Ionisation energy, electron affinity and band gap of sheets that contain tellurium

Below are the ionisation energy, electron affinity and band gap for 10 sheets that contain tellurium, calculated with HSEsol as implemented in VASP 6.6.1. The crystal structures were relaxed beforehand with r2SCAN.

| crystal | ionisation energy (eV) | electron affinity (eV) | band gap (eV) |
|---|---|---|---|
| SnTe2 | 5.611 | 5.37 | 0.24 |
| Zr2TeSe2S | 5.570 | 4.91 | 0.66 |
| Zr3HfTe2Se4S2 | 5.550 | 4.89 | 0.65 |
| ZrHfTeSe2S | 5.528 | 4.87 | 0.66 |
| ZrHf3Te2Se4S2 | 5.508 | 4.82 | 0.68 |
| Hf2TeSe2S | 5.487 | 4.77 | 0.71 |
| ScTeCl | 7.609 | 4.67 | 2.94 |
| Bi2Sb2Te4SeS | 5.604 | 4.50 | 1.10 |
| BiSbTe2S | 5.681 | 4.47 | 1.21 |
| WTe2 | 5.131 | 3.70 | 1.43 |

Looking at the electron affinity, the extremes are SnTe2 at 5.37 eV and WTe2 at 3.70 eV. The band gap and the electron affinity broadly run against each other here: where the first is larger, the second is usually smaller. This does not hold for ScTeCl and BiSbTe2S: the band gap of ScTeCl is larger (2.94 eV compared with 1.21 eV), but its electron affinity is larger, 4.67 eV against 4.47 eV.